We calculated the density, lattice parameter a and density of states near the Fermi level of 6 crystals of space group P-62m with SCAN+rVV10. The runs were done in VASP 6.6.1. The table below collects the results. The mean atomic mass follows from the composition. It is not an output of the calculations.

\begin{tabular}{lrrrr}
\hline
crystal & density (g/cm³) & mean atomic mass (u) & a (Å) & DOS within 0.2 eV of the Fermi level (states/eV per atom) \\
\hline
TiIrSi & 10.52 & 89 & 6.227 & 0.560 \\
Pd2Si & 9.67 & 80 & 6.428 & 0.186 \\
Cu2Si & 7.28 & 52 & 6.824 & 0.207 \\
TiPdSi & 6.97 & 61 & 6.357 & 0.507 \\
TiCoSi & 5.94 & 45 & 5.952 & 0.633 \\
TiNiSi & 5.82 & 45 & 6.032 & 0.569 \\
\hline
\end{tabular}

At 6.824 Å, Cu2Si shows the largest lattice parameter a of the set. TiCoSi shows the smallest, with 5.952 Å. In most cases, the crystals with a larger lattice parameter a have a lower density of states near the Fermi level. Cu2Si and Pd2Si run against this trend. Cu2Si has the larger lattice parameter a (6.824 Å against 6.428 Å). Yet its density of states near the Fermi level is higher (0.207 states/eV per atom against 0.186 states/eV per atom).